Calculated density and mean nearest-neighbour distance of crystals of space group I4/mmm that contain niobium

CP2K 2026.2 calculations with PBE gave the density and mean nearest-neighbour distance of the 10 crystals of space group I4/mmm that contain niobium in the table. The mean atomic mass follows directly from each formula and is not an output of the calculations. PBE tends to overestimate volumes slightly. The densities are therefore slightly below measured ones.

```
crystal     density (g/cm³)  mean nearest-neighbour distance (Å)  mean atomic mass (u)
SrLi2Nb2O7            4.506                               2.0542                    33
Nb                    8.356                               2.7422                    93
NbAs2                 7.868                               2.7850                    81
YNbSi4                4.313                               2.6578                    49
NbRe2                16.154                               2.7393                   155
ScNbSi4               3.937                               2.6107                    42
Nb5SbO6               6.965                               2.1009                    57
TiNbSi4               4.196                               2.5837                    42
Ti2NbCN2              6.158                               2.1369                    38
NbAl3                 4.498                               2.7246                    43
```

Crystals with a higher mean atomic mass tend to have a higher density. An exception: YNbSi4 has a higher mean atomic mass than Ti2NbCN2 (49 u against 38 u), yet its density is lower (4.313 g/cm³ against 6.158 g/cm³). YNbSi4 has the heavier atoms but is still the less dense of the two, because its atoms take up more room: 18.877 Å³ per atom against 10.277 Å³ for Ti2NbCN2. ScNbSi4 is another exception: its mean atomic mass is higher than that of SrLi2Nb2O7 (42 u against 33 u), yet its density, 3.937 g/cm³, is lower than the 4.506 g/cm³ of SrLi2Nb2O7. The lower density of ScNbSi4 despite its heavier atoms comes from the room they occupy: 17.591 Å³ per atom, against 12.262 Å³ for SrLi2Nb2O7.